## Computed formation energy, mean nearest-neighbour distance and Fermi velocity: crystals of three elements

For 9 crystals of three elements, formation energy, mean nearest-neighbour distance and Fermi velocity were calculated with PBEsol, using VASP. The mean atomic mass follows directly from the composition and was not calculated.

```
crystal,structure,formation energy (eV/atom),mean nearest-neighbour distance (Å),mean atomic mass (u),mean Fermi velocity (×10⁵ m/s)
Cu2BrN,P-4m2,0.35,2.06,55,4.62
PtWSi,half-Heusler,0.27,2.55,136,2.87
Fe2CoRu,P4/mmm,0.13,2.45,68,2.39
CdAg2Sn,F-43m,0.08,2.96,112,9.75
BaAlGa,P-6m2,-0.35,2.91,78,2.95
HfTaSi2,Pmmm,-0.41,2.64,104,5.86
CaCdAu2,Heusler,-0.54,2.98,137,9.42
ScAlP2,P4/mmm,-0.86,2.57,33,6.05
NaCaO2,P4/mmm,-1.85,2.36,24,1.02
```

The mean nearest-neighbour distance is largest for CaCdAu2, at 2.98 Å, and smallest for Cu2BrN, at 2.06 Å. Where the mean nearest-neighbour distance is larger, the Fermi velocity is usually higher too. PtWSi does not fit this trend. Its mean nearest-neighbour distance is larger than that of Cu2BrN (2.55 Å against 2.06 Å), yet its Fermi velocity is lower (2.87 ×10⁵ m/s against 4.62 ×10⁵ m/s).